Table of maximum shift of a host atom and outward shift of the neighbours for tellurium vacancies

Calculated maximum shift of a host atom and outward shift of the neighbours for 6 tellurium vacancies. Method PET-OMAD-S, program UPET.

```
crystal	crystal structure	defect	max. shift of a host atom (Å)	mean outward shift of neighbours (Å)
ReMoTe2S2	Imm2	Te vacancy (next to 1 Mo and 2 Re), cell of 23 atoms	0.091	0.058
LaLuTe6	–	Te vacancy (next to 4 La and 1 Lu), sheet, cell of 31 atoms	0.156	0.099
WTeSe	–	Te vacancy, sheet, cell of 35 atoms	0.165	-0.061
CuTe	–	Te vacancy, sheet, cell of 31 atoms	0.248	0.024
Li2Cu2TeSe	P4mm	Te vacancy, cell of 23 atoms	0.278	-0.134
HfTe2	–	Te vacancy, sheet, cell of 35 atoms	0.401	0.394
```

In this set, outward shift of the neighbours does not follow maximum shift of a host atom in any clear way. The Te vacancy in HfTe2 has the largest maximum shift of a host atom in the table, 0.401 Å. The Te vacancy in ReMoTe2S2 has the smallest, 0.091 Å.